This section collects maximum zone-centre phonon frequency without LO shift and mean nearest-neighbour distance for 10 crystals that contain tantalum. The values are results of LDA calculations carried out with VASP 6.6.1.

```
crystal	structure	max. phonon at Γ, no LO shift (cm⁻¹)	mean nearest-neighbour distance (Å)
TaSbO5	Pm	905	1.9133
YScTa2O8	C2	817	1.9489
LuTaO4	I-4m2	720	1.9913
TaNO	P2_1/c	844	2.0139
Ca2ScTaO6	P4/mmm	851	2.0856
Ba2TaAlO6	Fm-3m	790	2.1269
BaNaZrTaO6	F-43m	894	2.1664
TaNb2CN2	Immm	679	2.1711
Ta2NbN3	R32	592	2.2022
Ta2W	CdI2 type	171	2.7659
```

When the crystals are compared pairwise, the one with the larger mean nearest-neighbour distance mostly has the lower maximum zone-centre phonon frequency without LO shift. Not every pair follows the rule. For BaNaZrTaO6 the mean nearest-neighbour distance is 2.1664 Å and for LuTaO4 it is 1.9913 Å, yet the maximum zone-centre phonon frequency without LO shift of BaNaZrTaO6 (894 cm⁻¹) is higher than that of LuTaO4 (720 cm⁻¹).